**Comparing minimum direct gap, effective electron mass, volume per atom and effective hole mass in crystals of two elements**

Here we have 12 crystals of two elements, and for each one the table lists the minimum direct gap, effective electron mass, volume per atom and effective hole mass, all calculated with r2SCAN+rVV10 in the unnamed code.

```
crystal  structure  minimum direct gap (eV)  electron mass (mₑ)  volume per atom (Å³)  hole mass (mₑ)
InSe      P6_3/mmc                     0.85                0.11                  29.6           0.221
GeSe2       P6_222                     0.47                0.09                  34.1           0.231
TlF      rock salt                     2.21                0.27                  20.9           0.469
Te2C        rutile                     1.61                0.61                  35.7           0.483
Te2C          Pnma                     1.07                0.80                  34.0           0.581
WS2            R3m                     1.98                0.56                  18.1           0.655
TiS3        P2_1/m                     0.51                0.86                  18.6           0.690
SnO         Pmn2_1                     2.36                0.35                  19.0           0.727
SnS2     CdI2 type                     2.22                0.43                  23.1           0.881
MoSe2     P6_3/mmc                     1.49                0.58                  20.7           0.917
Se2C          Pa-3                     2.70                1.74                  29.4           1.164
CS2           Pa-3                     3.46                2.04                  26.0           1.602
```

Nothing in the table has an effective hole mass above that of CS2, 1.602 mₑ, or below that of InSe, 0.221 mₑ. There's a trend here: go to a larger effective hole mass and the effective electron mass tends to be larger too. One exception is SnO against Te2C (rutile): SnO has the larger effective hole mass (0.727 mₑ against 0.483 mₑ), yet its effective electron mass is smaller, 0.35 mₑ against 0.61 mₑ. Next, SnS2 and Te2C (Pnma) give us one more exception. Even though SnS2 has the larger effective hole mass (0.881 mₑ, compared with 0.581 mₑ for Te2C (Pnma)), the effective electron mass of SnS2 is smaller, at 0.43 mₑ against 0.80 mₑ. On average, the 4 crystals that contain carbon come to an effective hole mass of 0.958 mₑ, while the remaining crystals average 0.599 mₑ.